In the table that follows, 13 crystals of space group P2 are listed together with their transverse speed of sound and minimum optical phonon frequency. These values were not measured but calculated, with PBEsol in the unnamed plane-wave code.

```
crystal	transverse speed of sound (km/s)	min. optical phonon at Γ (cm⁻¹)
TiVWSi6	4.95	142.64
TiNbWSi6	4.80	138.48
ZrTaMoSi6	4.54	126.91
Sc2TaNbO8	3.44	125.05
ZrTaVSi6	4.60	113.92
ZrTiTaSi6	4.61	113.02
TaNbIn2O8	3.06	110.94
ZrTaNbSi6	4.58	109.90
HfTiWSi6	4.28	101.75
MgZrTa2O8	3.09	101.13
MgHfTa2O8	3.00	100.27
ZrSiO4	1.92	49.89
Zn2TeSe	2.21	43.66
```

The values of the transverse speed of sound spanned the range between ZrSiO4, with 1.92 km/s, and TiVWSi6, with 4.95 km/s. Crystals with a higher transverse speed of sound tended to have a higher minimum optical phonon frequency as well. One exception was ZrTiTaSi6: its transverse speed of sound was higher than that of ZrTaMoSi6 (4.61 km/s against 4.54 km/s), yet its minimum optical phonon frequency, 113.02 cm⁻¹, was lower than the 126.91 cm⁻¹ of ZrTaMoSi6. Averaged over the 5 crystals that contain oxygen, the transverse speed of sound came to 2.90 km/s, against 4.32 km/s for the remaining crystals.